## On the distance to the site's neighbours and maximum gap near the Fermi level of point defects in crystals that contain phosphorus

Calculations with PBEsol in the unnamed plane-wave code yield the distance to the site's neighbours and maximum gap near the Fermi level of 15 point defects in crystals that contain phosphorus, which the table collects.

```json
[
  {"crystal": "Al2Ga2As3P", "crystal structure": "P-4m2", "defect": "C-doped, cell of 32 atoms", "mean distance to neighbours (Å)": 2.0082, "max. gap near the Fermi level (eV)": 0.89},
  {"crystal": "InPS4", "crystal structure": "C2", "defect": "Si-doped, +0.75% biaxial strain in the (100) plane, cell of 30 atoms", "mean distance to neighbours (Å)": 2.1238, "max. gap near the Fermi level (eV)": 2.20},
  {"crystal": "MgPSe3", "crystal structure": "–", "defect": "7.14% Si, sheet", "mean distance to neighbours (Å)": 2.2498, "max. gap near the Fermi level (eV)": 2.00},
  {"crystal": "AlGaSbP", "crystal structure": "Cm", "defect": "Ni-doped, −1.5% biaxial strain in the (10-10) plane, cell of 36 atoms", "mean distance to neighbours (Å)": 2.2928, "max. gap near the Fermi level (eV)": 0.21},
  {"crystal": "AlGaInAsP2", "crystal structure": "Cm", "defect": "O-doped, cell of 36 atoms", "mean distance to neighbours (Å)": 2.3236, "max. gap near the Fermi level (eV)": 0.28},
  {"crystal": "AlGa2P3", "crystal structure": "P3m1", "defect": "Zn-doped, cell of 36 atoms", "mean distance to neighbours (Å)": 2.3425, "max. gap near the Fermi level (eV)": 1.19},
  {"crystal": "CdSiP2", "crystal structure": "I-42d", "defect": "10% Ga", "mean distance to neighbours (Å)": 2.4127, "max. gap near the Fermi level (eV)": 1.19},
  {"crystal": "AlIn4As2P3", "crystal structure": "R3m", "defect": "6.25% Zn", "mean distance to neighbours (Å)": 2.4205, "max. gap near the Fermi level (eV)": 0.35},
  {"crystal": "AlGa3InBP6", "crystal structure": "P1", "defect": "Ge-doped, cell of 48 atoms", "mean distance to neighbours (Å)": 2.4221, "max. gap near the Fermi level (eV)": 0.85},
  {"crystal": "CdP2", "crystal structure": "Pna2_1", "defect": "25% Au", "mean distance to neighbours (Å)": 2.4248, "max. gap near the Fermi level (eV)": 1.05},
  {"crystal": "Al4AsP3", "crystal structure": "Amm2", "defect": "S-doped, cell of 48 atoms", "mean distance to neighbours (Å)": 2.4398, "max. gap near the Fermi level (eV)": 1.13},
  {"crystal": "AlGa3As2P2", "crystal structure": "Cm", "defect": "Ge-doped, cell of 32 atoms", "mean distance to neighbours (Å)": 2.4527, "max. gap near the Fermi level (eV)": 1.05},
  {"crystal": "ZnSiP2", "crystal structure": "I-42d", "defect": "10% Sn", "mean distance to neighbours (Å)": 2.4810, "max. gap near the Fermi level (eV)": 1.19},
  {"crystal": "ZnSnP2", "crystal structure": "I-42d", "defect": "10% In", "mean distance to neighbours (Å)": 2.5376, "max. gap near the Fermi level (eV)": 0.68},
  {"crystal": "Al3In3SbAs3P2", "crystal structure": "P31m", "defect": "Sn-doped, cell of 36 atoms", "mean distance to neighbours (Å)": 2.6956, "max. gap near the Fermi level (eV)": 0.54}
]
```

With 2.20 eV, Si-doped InPS4 has the largest maximum gap near the Fermi level of all, while the maximum gap near the Fermi level of Ni-doped AlGaSbP, 0.21 eV, is the smallest in the table. The table shows no clear relation between distance to the site's neighbours and maximum gap near the Fermi level. Averaged over the 9 crystals that contain aluminium, the maximum gap near the Fermi level is 0.72 eV. Over the remaining crystals it is 1.39 eV.